**Density of states near the Fermi level and substitution energy of tantalum-doped crystals**

Each row is one of 10 tantalum-doped crystals. The columns give the density of states near the Fermi level and substitution energy. These are calculated values (r2SCAN, GPAW).

```json
[
  {"crystal": "NbSi2", "crystal structure": "P6_422", "defect": "Ta-doped, cell of 27 atoms", "DOS within 0.4 eV of the Fermi level (states/eV per atom)": 0.299, "substitution energy (eV)": 0.238},
  {"crystal": "NbC", "crystal structure": "rock salt", "defect": "Ta-doped, cell of 32 atoms", "DOS within 0.4 eV of the Fermi level (states/eV per atom)": 0.350, "substitution energy (eV)": -0.091},
  {"crystal": "ZrHf3N4", "crystal structure": "P4/mmm", "defect": "Ta-doped, cell of 32 atoms", "DOS within 0.4 eV of the Fermi level (states/eV per atom)": 0.314, "substitution energy (eV)": 1.921},
  {"crystal": "Hf4CN", "crystal structure": "Cmmm", "defect": "Ta-doped, cell of 24 atoms", "DOS within 0.4 eV of the Fermi level (states/eV per atom)": 0.407, "substitution energy (eV)": 0.256},
  {"crystal": "ScCo3B2", "crystal structure": "P6/mmm", "defect": "Ta-doped, cell of 36 atoms", "DOS within 0.4 eV of the Fermi level (states/eV per atom)": 0.504, "substitution energy (eV)": 0.801},
  {"crystal": "HfTi3Si3Ge", "crystal structure": "Pm", "defect": "Ta-doped, cell of 32 atoms", "DOS within 0.4 eV of the Fermi level (states/eV per atom)": 0.353, "substitution energy (eV)": 0.662},
  {"crystal": "ZrTi2", "crystal structure": "P-6m2", "defect": "Ta-doped, cell of 36 atoms", "DOS within 0.4 eV of the Fermi level (states/eV per atom)": 1.081, "substitution energy (eV)": 0.165},
  {"crystal": "TiSi", "crystal structure": "Cmmm", "defect": "Ta-doped, cell of 32 atoms", "DOS within 0.4 eV of the Fermi level (states/eV per atom)": 0.546, "substitution energy (eV)": 0.611},
  {"crystal": "ZrMo2", "crystal structure": "cubic Laves", "defect": "Ta-doped, cell of 24 atoms", "DOS within 0.4 eV of the Fermi level (states/eV per atom)": 0.556, "substitution energy (eV)": 0.485},
  {"crystal": "V3B2", "crystal structure": "P4/mbm", "defect": "Ta-doped, cell of 30 atoms", "DOS within 0.4 eV of the Fermi level (states/eV per atom)": 0.368, "substitution energy (eV)": 0.293}
]
```

The substitution energy is highest for Ta-doped ZrHf3N4 (1.921 eV) and lowest for Ta-doped NbC (−0.091 eV). In this table, substitution energy and density of states near the Fermi level show no clear relation. Take the 3 crystals that contain hafnium. On average, their substitution energy is 0.946 eV. The other crystals average 0.357 eV.